Calculated minimum direct gap, formation energy and volume per atom of crystals that contain oxygen

The minimum direct gap, formation energy and volume per atom of 7 crystals that contain oxygen were obtained from PBE+D3(BJ) calculations performed with the unnamed plane-wave code and are collected in the table. The column for the mean atomic mass is given by the formula and does not depend on the calculations.

| crystal | structure | minimum direct gap (eV) | formation energy (eV/atom) | mean atomic mass (u) | volume per atom (Å³) |
|---|---|---|---|---|---|
| LiAsO2 | P3m1 | 2.3 | -1.41 | 28.5 | 12.96 |
| Zn3In2O6 | P3m1 | 0.6 | -1.44 | 47.4 | 12.99 |
| MgSnO2 | Imma | 1.8 | -1.80 | 43.8 | 16.40 |
| AlHO2 | Cmc2_1 | 5.5 | -2.34 | 15.0 | 8.00 |
| TiO2 | fluorite | 1.8 | -2.81 | 26.6 | 9.21 |
| TiO2 | P4_2/mnm | 1.9 | -3.05 | 26.6 | 10.46 |
| TiO2 | I4_1/amd | 2.5 | -3.06 | 26.6 | 11.44 |

Among the crystals listed, the minimum direct gap is largest for AlHO2, at 5.5 eV, and smallest for Zn3In2O6, at 0.6 eV. Crystals with a higher mean atomic mass tend to have a smaller minimum direct gap. Not every pair fits. For LiAsO2 the mean atomic mass is 28.5 u and the minimum direct gap is 2.3 eV. For TiO2 (fluorite) they are 26.6 u and 1.8 eV. The minimum direct gap of LiAsO2 is larger, although its mean atomic mass is higher.